For 8 crystals of space group Pmm2, the table gives the effective hole mass, mean nearest-neighbour distance, formation energy and effective electron mass as calculated with PBE+D3(BJ) in VASP.

| crystal | hole mass (mₑ) | mean nearest-neighbour distance (Å) | formation energy (eV/atom) | electron mass (mₑ) |
|---|---|---|---|---|
| Al2Se2BrCl | 0.5 | 2.463 | -1.0798 | 1.2 |
| CdHg3I8 | 0.5 | 2.830 | -0.6294 | 0.2 |
| LiAuICl | 0.5 | 2.507 | -0.8263 | 0.3 |
| ZrGePb2O6 | 0.5 | 2.008 | -2.0105 | 0.7 |
| Cd2Hg2I5Cl3 | 0.8 | 2.702 | -0.7689 | 0.3 |
| TiHgCl2O2 | 0.8 | 2.178 | -1.6234 | 0.7 |
| NaAuICl | 1.1 | 2.655 | -0.8210 | 0.2 |
| LaBiO3 | 3.7 | 2.331 | -2.2504 | 0.4 |

Of all entries, CdHg3I8 has the largest mean nearest-neighbour distance and ZrGePb2O6 the smallest mean nearest-neighbour distance, with 2.830 Å and 2.008 Å. Where the mean nearest-neighbour distance is larger, the formation energy is mostly higher as well. One exception is LaBiO3, whose mean nearest-neighbour distance (2.331 Å) is larger than that of ZrGePb2O6 (2.008 Å) while its formation energy (-2.2504 eV/atom) is lower than that of ZrGePb2O6 (-2.0105 eV/atom).